The table holds calculated band gap, ionisation energy and surface energy relative to the bulk and H2. It covers 10 films with (100) faces. The method is PBEsol, and the program is GPAW 26.7.0.

```
crystal       crystal structure             film  band gap (eV)  ionisation energy (eV)  surface energy against bulk and H2 (J/m²)
GeSiC2(100)               P-4m2  4.7 Å, H-capped          2.599                   4.916                                      -0.20
SiGe2(100)                 Imma  4.0 Å, H-capped          2.035                   4.936                                       0.28
SiGe5(100)                 Imm2  4.0 Å, H-capped          1.918                   4.913                                       0.32
Si3Ge(100)                 Fmm2  5.8 Å, H-capped          1.583                   5.067                                       0.24
SiGe3(100)                P-4m2  5.9 Å, H-capped          1.371                   4.609                                       0.31
Si3Sn(100)               Pmn2_1  6.0 Å, H-capped          1.342                   4.774                                       0.21
SiGe(100)                  Pmma  7.9 Å, H-capped          1.177                   4.565                                       0.26
GeSn(100)                  Pmma  6.5 Å, H-capped          0.882                   4.565                                       0.36
Si2Sn(100)                 Imma  8.1 Å, H-capped          0.664                   4.493                                       0.15
Si3Ge2C(100)              I-4m2  7.3 Å, H-capped          0.352                   4.058                                      -0.20
```

The ionisation energy does not follow the surface energy relative to the bulk and H2 in any clear way here.